The table below lists the outward shift of the neighbours and maximum shift of a host atom of 12 point defects in crystals that contain phosphorus, calculated with GFN1-xTB in tblite.

| crystal | crystal structure | defect | mean outward shift of neighbours (Å) | max. shift of a host atom (Å) |
|---|---|---|---|---|
| Al4SbP3 | Cm | P-on-Al antisite (site 4 of 4), cell of 32 atoms | 0.055 | 0.332 |
| AlInP2 | Pmc2_1 | Al-on-In antisite, cell of 32 atoms | −0.214 | 0.241 |
| Ga5As3P2 | I-4m2 | As vacancy (site 1 of 2), cell of 29 atoms | −0.157 | 0.767 |
| InP | I-4m2 | In vacancy, +2% biaxial strain in the (001) plane, cell of 31 atoms | −0.150 | 0.150 |
| BP | wurtzite | P-on-B antisite, cell of 36 atoms | 0.197 | 0.352 |
| GaIn2P3 | P3m1 | In vacancy (site 2 of 2), cell of 23 atoms | −0.123 | 0.144 |
| Al2In3As4P | R3m | P-on-As antisite (next to 4 In), cell of 30 atoms | −0.068 | 0.527 |
| Ga4InP5 | Imm2 | In-on-Ga antisite (site 2 of 2), cell of 30 atoms | 0.158 | 0.171 |
| Al2GaP3 | P3m1 | Ga-on-P antisite (next to 1 Al and 3 Ga), cell of 24 atoms | 0.064 | 0.191 |
| In6As5P | Cm | As vacancy (site 2 of 5), cell of 35 atoms | −0.582 | 0.826 |
| GaAlP2 | Pmn2_1 | P-on-Ga antisite, +1.5% biaxial strain in the (001) plane, cell of 32 atoms | −0.007 | 0.245 |
| AlGaAsP | P3m1 | P-on-As antisite, cell of 36 atoms | −0.046 | 0.051 |

The largest maximum shift of a host atom here is that of the As vacancy in In6As5P, 0.826 Å, and the smallest is found for the P-on-As antisite in AlGaAsP, 0.051 Å. For this set of crystals, the outward shift of the neighbours neither rises nor falls consistently with the maximum shift of a host atom.